Point defects in crystals that contain carbon: calculated substitution energy, change in volume per atom and distance to the site's neighbours

All entries in the table below, the substitution energy, change in volume per atom and distance to the site's neighbours of 9 point defects in crystals that contain carbon, are results of calculations with PET-MAD-S 1.6 performed in UPET.

| crystal | crystal structure | defect | substitution energy (eV) | change in volume (%) | mean distance to neighbours (Å) |
|---|---|---|---|---|---|
| HfTa3C4 | Pm-3m | P-doped, cell of 32 atoms | 1.5 | 3.07 | 2.4285 |
| Si4Ge3C | P-43m | In-doped, cell of 32 atoms | 0.5 | 1.93 | 2.2952 |
| HfTiC2 | R-3m | Zr-doped, cell of 28 atoms | 0.2 | 1.98 | 2.2870 |
| HfTa4C5 | C2/m | B-doped, cell of 30 atoms | -0.2 | 0.42 | 2.2347 |
| Ti3NbAl2C2 | P3m1 | Hf-doped, cell of 32 atoms | -0.1 | 0.99 | 2.2222 |
| Nb2C | CdI2 type | B-doped, −1% biaxial strain in the (0001) plane, cell of 27 atoms | 0.5 | 0.04 | 2.2210 |
| TaNbC2 | Pmma | W-doped, cell of 32 atoms | 1.1 | -0.68 | 2.1916 |
| MoSiC2 | P3m1 | B-doped, cell of 48 atoms | 0.7 | 0.42 | 2.0581 |
| Si4GeC3 | P-43m | P-doped, cell of 64 atoms | 0.9 | -0.20 | 1.9693 |

In this table, the distance to the site's neighbours and the substitution energy show no clear relation to each other. With a distance to the site's neighbours of 2.2347 Å for B-doped HfTa4C5 and 2.2210 Å for B-doped Nb2C, the two crystals are close in this respect, but their substitution energy values of -0.2 eV and 0.5 eV are clearly apart. The substitution energy is highest for P-doped HfTa3C4 (1.5 eV) and lowest for B-doped HfTa4C5 (-0.2 eV). The energies listed are for neutral defects, where atoms are exchanged with the pure elements.